**Summary: volume per atom, shear modulus and density of crystals of three elements**

For 9 crystals of three elements I computed the volume per atom, shear modulus and density with PET-OMAD-S in UPET. The table gives the results.

| crystal | structure | volume per atom (Å³) | shear modulus (GPa) | density (g/cm³) |
|---|---|---|---|---|
| BeAlNi2 | Heusler | 10.3 | 39 | 6.2 |
| In4AsN3 | P-43m | 18.2 | 34 | 6.6 |
| Cu4BrCl3 | P-43m | 19.3 | 10 | 4.7 |
| Ge5Sn2Te7 | C2/m | 27.1 | 28 | 6.5 |
| ZnSnN2 | F-43m | 13.5 | 60 | 6.5 |
| TiTaAl8 | P2/m | 16.3 | 47 | 4.5 |
| Si6SnPb | R3m | 23.6 | 32 | 4.3 |
| Zr2TaB6 | R-3m | 9.7 | 203 | 8.2 |
| CaMoS4 | I4_1/a | 22.9 | 15 | 3.2 |

Crystals with a larger volume per atom mostly have a lower shear modulus. This does not hold for Ge5Sn2Te7 and Cu4BrCl3. With 27.1 Å³ against 19.3 Å³, Ge5Sn2Te7 has the larger volume per atom, yet its shear modulus is higher: 28 GPa against 10 GPa. Zr2TaB6 has the highest shear modulus in the table (203 GPa), and Cu4BrCl3 has the lowest shear modulus (10 GPa).